For 8 point defects in crystals that contain bismuth, the change in volume per atom and distance to the site's neighbours given here were computed with r2SCAN+D3(BJ), using the unnamed code.

```json
[
  {"crystal": "TaBiO4", "crystal structure": "P-1", "defect": "Se-doped, cell of 24 atoms", "change in volume (%)": 5.4, "mean distance to neighbours (Å)": 2.54},
  {"crystal": "Ti4Bi2O11", "crystal structure": "C2/m", "defect": "Se-doped, cell of 34 atoms", "change in volume (%)": 6.5, "mean distance to neighbours (Å)": 2.49},
  {"crystal": "BiS2", "crystal structure": "C2/m", "defect": "Pb-doped, cell of 36 atoms", "change in volume (%)": -0.2, "mean distance to neighbours (Å)": 2.91},
  {"crystal": "Hg3Bi2S2Cl8", "crystal structure": "C2/m", "defect": "16.7% Pb", "change in volume (%)": 0.0, "mean distance to neighbours (Å)": 2.83},
  {"crystal": "La3Au3Bi4", "crystal structure": "I-43d", "defect": "Cd-doped, cell of 40 atoms", "change in volume (%)": 0.7, "mean distance to neighbours (Å)": 3.10},
  {"crystal": "Bi2S2O", "crystal structure": "P4/nmm", "defect": "12.5% Te", "change in volume (%)": 5.6, "mean distance to neighbours (Å)": 3.01},
  {"crystal": "Al4Bi2O9", "crystal structure": "Pbam", "defect": "Se-doped, cell of 30 atoms", "change in volume (%)": 5.6, "mean distance to neighbours (Å)": 2.46},
  {"crystal": "GaBiTeO6", "crystal structure": "P312", "defect": "Zn-doped, cell of 54 atoms", "change in volume (%)": -0.3, "mean distance to neighbours (Å)": 2.06}
]
```

Across these crystals, knowing the change in volume per atom says little about the distance to the site's neighbours. A mean distance to the site's neighbours of 2.51 Å is found for the 5 crystals that contain oxygen, compared with 2.95 Å for all other entries. No crystal here exceeds Cd-doped La3Au3Bi4 in distance to the site's neighbours, and none falls below Zn-doped GaBiTeO6, whose value of 2.06 Å compares with 3.10 Å for Cd-doped La3Au3Bi4.